## Band gaps of crystals of space group P3m1 that contain phosphorus

This table holds calculated band gaps for 9 crystals of space group P3m1 that contain phosphorus. The method was LDA, and the program Elk. Structural relaxation had been carried out earlier with PBE, not with the method of these calculations. The mean atomic mass in the table is not a result of the calculations. It follows directly from the chemical formula.

```
crystal	mean atomic mass (u)	band gap (eV)
GaAlP2	39.66	1.42
Al2AsP	39.96	1.60
Al3As2P	43.63	1.32
AlGa2SbP2	58.36	0.00
Ga2AsP	61.34	0.52
GaInP2	61.62	0.30
Ga2InAs2P	72.51	0.00
In2AsP	83.88	0.00
In3As2P	87.55	0.00
```

A larger band gap mostly goes together with a lower mean atomic mass in this table. An exception is found in GaInP2 and AlGa2SbP2: the band gap of GaInP2 is larger (0.30 eV against 0.00 eV), but its mean atomic mass of 61.62 u is higher than the 58.36 u of AlGa2SbP2. Of the crystals listed, 4 contain aluminium. Their mean band gap is 1.08 eV, while that of the others is 0.16 eV.